Table of surface energy and mean nearest-neighbour distance for films that contain carbon

The surface energy and mean nearest-neighbour distance shown here for 9 films that contain carbon come from MACE-MPA-0+D3(BJ) calculations run in MACE 0.3.16.

```json
[
  {"crystal": "KLaC2O6(010)", "crystal structure": "Cm", "film": "5.2 Å", "surface energy (J/m²)": 0.588, "mean nearest-neighbour distance (Å)": 1.536},
  {"crystal": "CsCSN(100)", "crystal structure": "Pnma", "film": "11.9 Å", "surface energy (J/m²)": 0.262, "mean nearest-neighbour distance (Å)": 1.777},
  {"crystal": "Al4CO4(010)", "crystal structure": "Cmc2_1", "film": "8.6 Å", "surface energy (J/m²)": 2.570, "mean nearest-neighbour distance (Å)": 1.784},
  {"crystal": "TiSiC2(11-20)", "crystal structure": "P3m1", "film": "9.7 Å", "surface energy (J/m²)": 2.370, "mean nearest-neighbour distance (Å)": 1.859},
  {"crystal": "Al2CO(11-20)", "crystal structure": "P-6m2", "film": "3.5 Å", "surface energy (J/m²)": 1.627, "mean nearest-neighbour distance (Å)": 1.919},
  {"crystal": "SiSnC2(10-10)", "crystal structure": "P6_3mc", "film": "8.7 Å", "surface energy (J/m²)": 1.412, "mean nearest-neighbour distance (Å)": 1.929},
  {"crystal": "SiGe2Sn3C6(010)", "crystal structure": "Cm", "film": "15.3 Å", "surface energy (J/m²)": 1.485, "mean nearest-neighbour distance (Å)": 1.974},
  {"crystal": "Al2CS(11-20)", "crystal structure": "P3m1", "film": "6.9 Å", "surface energy (J/m²)": 1.392, "mean nearest-neighbour distance (Å)": 2.001},
  {"crystal": "HfC(110)", "crystal structure": "zinc blende", "film": "10.7 Å", "surface energy (J/m²)": 2.275, "mean nearest-neighbour distance (Å)": 2.114}
]
```

The mean nearest-neighbour distance ranges from 1.536 Å for KLaC2O6(010) up to 2.114 Å for HfC(110). Sorting by mean nearest-neighbour distance doesn't bring the surface energy into any clear order here. Compare CsCSN(100) and Al4CO4(010): almost the same mean nearest-neighbour distance, at 1.777 Å and 1.784 Å, but a surface energy of 0.262 J/m² against 2.570 J/m².